Calculated Debye temperature, effective electron mass and shear modulus of crystals that contain chlorine

The table lists Debye temperature, effective electron mass and shear modulus for 13 crystals that contain chlorine. All values were calculated with r2SCAN in VASP.

```
crystal             structure  elastic Debye temperature (K)  electron mass (mₑ)  shear modulus (GPa)
K2PdCl4                P4/mmm                            200                 1.1                    9
KClO3                     R3m                            292                 1.1                   13
CaCl2                    Pnnm                            272                 0.9                   14
Cs2PtCl6                Fm-3m                            141                 0.9                    7
Rb2PtCl6                Fm-3m                            168                 0.7                    9
K2PtCl6                 Fm-3m                            188                 0.7                   10
Cs2SnCl6                Fm-3m                            143                 0.6                    6
K2SnCl6                 Fm-3m                            196                 0.5                    9
KTlCl2                  P-3m1                            146                 0.5                    8
Mg4AsBrCl4               Amm2                            241                 0.3                   12
Mg4AsBr3Cl2             P-62m                            224                 0.3                   12
AgCl                rock salt                            147                 0.3                    8
CsGeCl3      cubic perovskite                            236                 0.2                   17
```

The shear modulus ranges from 6 GPa for Cs2SnCl6 to 17 GPa for CsGeCl3. A higher Debye temperature mostly goes with a higher shear modulus here. Compare K2PdCl4 (Debye temperature 200 K, shear modulus 9 GPa) with K2PtCl6 (Debye temperature 188 K, shear modulus 10 GPa). K2PdCl4 has the higher Debye temperature, yet the lower shear modulus. A steady fall in shear modulus is seen as one element moves down its group: K2PtCl6 10 GPa, Rb2PtCl6 9 GPa, Cs2PtCl6 7 GPa.